**Formation energy, maximum zone-centre phonon frequency without LO shift and density of crystals that contain sulfur**

Here we look at 7 crystals that contain sulfur. Their formation energy, maximum zone-centre phonon frequency without LO shift and density were calculated in UPET 0.3.1 with PET-OMat-S, and the table below shows the results.

| crystal | structure | formation energy (eV/atom) | max. phonon at Γ, no LO shift (cm⁻¹) | density (g/cm³) |
|---|---|---|---|---|
| ZnPb2Te2S | P3m1 | -0.317 | 217 | 5.89 |
| Sb2TeS2 | I4/mmm | -0.003 | 267 | 5.58 |
| GaCo3SnS2 | R-3m | -0.371 | 439 | 6.85 |
| Sc3BePS4 | P-43m | -1.350 | 636 | 2.81 |
| TaNbS5 | Amm2 | -0.603 | 390 | 4.12 |
| GaAgTeS | Aem2 | -0.344 | 316 | 5.21 |
| CaGe4S5 | I4/mmm | -0.583 | 278 | 3.87 |

There is a general tendency in the table for the formation energy to decrease as the maximum zone-centre phonon frequency without LO shift increases. You can see an exception in Sb2TeS2 and ZnPb2Te2S: Sb2TeS2 has the higher maximum zone-centre phonon frequency without LO shift of the two, 267 cm⁻¹ compared with 217 cm⁻¹, and still its formation energy (-0.003 eV/atom) is higher than that of ZnPb2Te2S (-0.317 eV/atom). For the 3 crystals in the table that contain tellurium, the maximum zone-centre phonon frequency without LO shift averages 267 cm⁻¹. The other crystals have a mean maximum zone-centre phonon frequency without LO shift of 436 cm⁻¹.